For 12 crystals of space group Cm that contain sulfur, we calculated the mean nearest-neighbour distance, band gap and formation energy with PBE, using VASP 6.6.1, and collect the results in the following table. Unlike the other columns, the mean atomic mass does not come from the calculations but simply from the formula. Calculated with PBE, band gaps usually come out smaller than in measurement.

| crystal | mean nearest-neighbour distance (Å) | band gap (eV) | formation energy (eV/atom) | mean atomic mass (u) |
|---|---|---|---|---|
| Li2CuTeS3I | 2.42 | 1.181 | −0.58 | 53.51 |
| ZnBe3TeSe2S | 2.26 | 1.745 | −0.66 | 51.25 |
| Sn4TeSeS6 | 2.64 | 0.274 | −0.30 | 72.81 |
| Cd3HgSe2S2 | 2.61 | 0.297 | −0.51 | 94.99 |
| Cd3Pb3Te3SeS2 | 2.93 | 0.265 | −0.40 | 123.73 |
| Cd5Hg5Se8S2 | 2.66 | 0.000 | −0.40 | 113.04 |
| CdSiGe2S5 | 2.39 | 0.231 | −0.26 | 49.56 |
| ZnFeSeS | 2.35 | 0.000 | −0.42 | 58.06 |
| Zn3HgS4 | 2.39 | 1.090 | −0.61 | 65.62 |
| Ag2P2TeS5 | 2.20 | 1.070 | −0.12 | 56.56 |
| Na2Bi2TeS3 | 2.87 | 1.125 | −0.67 | 85.97 |
| Ag2As2Te2SeS3 | 2.46 | 0.000 | 0.02 | 79.59 |

In most cases, a larger band gap goes together with a lower formation energy. A comparison of Ag2P2TeS5 with ZnFeSeS runs against this tendency: Ag2P2TeS5 has a larger band gap (1.070 eV against 0.000 eV), and yet its formation energy, −0.12 eV/atom, is higher than the −0.42 eV/atom of ZnFeSeS.